### Table: net spin moments per atom for crystals of two elements

Runs with r2SCAN in the unnamed code give the net spin moments per atom of 14 crystals of two elements shown below. The calculations do not produce the mean atomic mass. The formula determines it.

| crystal | net moment per atom (μB) | mean atomic mass (u) |
|---|---|---|
| Gd2C (R-3m) | 5.165 | 108.8 |
| Co3Rh (Cu3Au type) | 1.726 | 69.9 |
| Fe7Si4 (P-6m2) | 1.353 | 45.8 |
| Nb6Fe7 (R-3m) | 1.121 | 73.0 |
| Ta6Fe7 (R-3m) | 1.033 | 113.6 |
| MnZn3 (Cu3Au type) | 0.815 | 62.8 |
| NiPt (P4/mmm) | 0.637 | 126.9 |
| NiPd (Fd-3m) | 0.577 | 82.6 |
| VO2 (P4_2/mnm) | 0.333 | 27.6 |
| PrO2 (fluorite) | 0.333 | 57.6 |
| MnF2 (P4_2/mnm) | 0.000 | 31.0 |
| NiO (R-3m) | 0.000 | 37.3 |
| CoF2 (P4_2/mnm) | 0.000 | 32.3 |
| MnO2 (rutile) | 0.000 | 29.0 |

Across the table, mean atomic masses and net spin moments per atom mostly rise together. Exceptions exist, among them NiPt and Co3Rh. The mean atomic mass of NiPt is higher (126.9 u versus 69.9 u), while its net spin moment per atom is smaller (0.637 μB versus 1.726 μB).